## Computed formation energy and band gap for crystals that contain strontium

I calculated the formation energy and band gap of 12 crystals that contain strontium with r2SCAN in VASP 6.6.1 and list the results in the table below. The column of mean atomic masses reflects only the composition given by each formula, not the calculations.

| crystal | formation energy (eV/atom) | mean atomic mass (u) | band gap (eV) |
|---|---|---|---|
| Sr2As (I4/mmm) | -1.054 | 83.39 | 0.0 |
| SrRuO3 (Cmcm) | -1.997 | 47.34 | 0.0 |
| Sr2FeWSe6 (Fm-3m) | -0.843 | 88.88 | 0.0 |
| NaSrSn2O6 (Cmmm) | -1.976 | 44.40 | 0.0 |
| Sr3Cd2O5 (Immm) | -2.170 | 56.77 | 0.2 |
| SrCaSb (I4/mmm) | -1.114 | 83.15 | 0.4 |
| BaSrPb2O6 (Pmma) | -1.944 | 73.53 | 0.5 |
| SrZrAl2O6 (P4/mmm) | -3.285 | 32.88 | 2.1 |
| BaSrZrTiO6 (P4mm) | -3.532 | 46.00 | 2.3 |
| SrTiO3 (Imma) | -3.498 | 36.70 | 2.3 |
| Ba2SrTi3O9 (Amm2) | -3.465 | 43.32 | 2.5 |
| BaSrF4 (P4/nmm) | -4.222 | 50.16 | 7.3 |

In terms of formation energy, Sr2FeWSe6 (-0.843 eV/atom) and BaSrF4 (-4.222 eV/atom) mark the two ends of the set. Crystals with a higher formation energy tend to have a smaller band gap.

Compare SrCaSb and SrRuO3. The formation energy of SrCaSb is higher (-1.114 eV/atom against -1.997 eV/atom), but its band gap is larger (0.4 eV against 0.0 eV), contrary to the tendency. Among the crystals, 3 contain titanium. Their mean formation energy is -3.498 eV/atom, compared with -2.067 eV/atom for the others.